Calculations with WC in FLEUR gave the band gaps of 12 crystals of space group R-3, which are listed here. The calculations used structures previously relaxed with r2SCAN. The column of mean atomic mass follows from composition alone.

| crystal | band gap (eV) | mean atomic mass (u) |
|---|---|---|
| La3Pt2 | 0.0 | 161.4 |
| ZnSnO3 | 1.5 | 46.4 |
| La3Ir2 | 0.0 | 160.2 |
| RbAsF6 | 5.8 | 34.3 |
| PdPt3Te8 | 0.0 | 142.7 |
| SrTiO3 | 3.7 | 36.7 |
| MgSiO3 | 6.2 | 20.1 |
| NaNbO3 | 4.1 | 32.8 |
| Zr3CN | 0.0 | 59.9 |
| GaInO3 | 1.7 | 46.5 |
| LiBiO3 | 1.3 | 52.8 |
| La2O3 | 3.6 | 65.2 |

The mean band gap is 3.2 eV among the 7 crystals that contain oxygen and 1.2 eV among the others. In most cases, a larger band gap goes with a lower mean atomic mass. The tendency does not hold for La2O3 and ZnSnO3. Although La2O3 has the larger band gap, 3.6 eV compared with 1.5 eV, its mean atomic mass of 65.2 u is higher than the 46.4 u of ZnSnO3. WC tends to give band gaps that are smaller than those measured.